# Results for films with (001) faces that contain sulfur: minimum direct gap, electron affinity and ionisation energy

For 11 films with (001) faces that contain sulfur, the minimum direct gap, electron affinity and ionisation energy come from calculations with HSE06@PBE in GPAW. The table collects them. All structures come from an earlier relaxation with PBEsol.

```
crystal        crystal structure                     film  minimum direct gap (eV)  electron affinity (eV)  ionisation energy (eV)
Na2S(001)                   Pnma                    8.3 Å                     2.83                    1.69                   4.529
PbS(001)               rock salt                   11.8 Å                     1.64                    3.01                   4.642
SrS(001)               rock salt                   12.0 Å                     3.54                    1.71                   5.254
Na3PS3O(001)                   –   14 Å, O at the surface                     3.35                    2.25                   5.599
CdBiS2Cl(001)               Pnma                   18.8 Å                     1.86                    3.75                   5.609
CdS2(001)                   Pa-3                    6.3 Å                     2.57                    3.48                   5.677
HfSO(001)                  P2_13                   11.3 Å                     3.35                    2.43                   5.742
InS(001)                    Pnnm                    5.9 Å                     1.75                    4.59                   5.973
Na3PTeS3(001)                  –  14 Å, Te at the surface                     2.57                    3.58                   6.144
Na3AsS4(001)               I-43m                   17.5 Å                     2.69                    3.98                   6.663
Hf2SO3(001)                    –   10 Å, S at the surface                     4.02                    3.54                   7.559
```

The ionisation energy ranges from 4.529 eV for Na2S(001) to 7.559 eV for Hf2SO3(001). The electron affinity and the ionisation energy tend to rise together. A larger electron affinity usually comes with a higher ionisation energy. An exception to the trend: InS(001) has a larger electron affinity than Hf2SO3(001) (4.59 eV against 3.54 eV), but a lower ionisation energy (5.973 eV against 7.559 eV).